**Table of density, degree of spin polarisation near the Fermi level and density of states near the Fermi level for crystals that contain fluorine**

The table lists the density, degree of spin polarisation near the Fermi level and density of states near the Fermi level of 9 crystals that contain fluorine. All values were calculated with PBEsol in GPAW.

```
crystal   structure  density (g/cm³)  degree of spin polarisation (%)  DOS within 0.2 eV of the Fermi level (states/eV per atom)
HfTiF6        Fm-3m             4.19                              100                                                        0.7
CuSnF6          R-3             4.59                              100                                                        0.5
KVTl2F6       Fm-3m             5.94                              100                                                        0.7
KNaVF6        F-43m             2.71                              100                                                        0.8
K2CoF4       I4/mmm             3.36                              100                                                        0.7
KNaCoF4        I4mm             3.31                              100                                                        0.7
TlCuF4         R-3m             7.38                               78                                                        0.6
CrMoN3F3         Cm             3.61                               48                                                        0.2
BaCoPF       P4/nmm             5.73                               13                                                        0.3
```

The density of states near the Fermi level tends to follow the degree of spin polarisation near the Fermi level. It is mostly higher where the degree of spin polarisation near the Fermi level is higher. CuSnF6 is an exception. Its degree of spin polarisation near the Fermi level is higher than that of TlCuF4, 100 % against 78 %. Yet its density of states near the Fermi level is lower, 0.5 states/eV per atom against 0.6 states/eV per atom. The density of states near the Fermi level ranges from 0.2 states/eV per atom for CrMoN3F3 to 0.8 states/eV per atom for KNaVF6.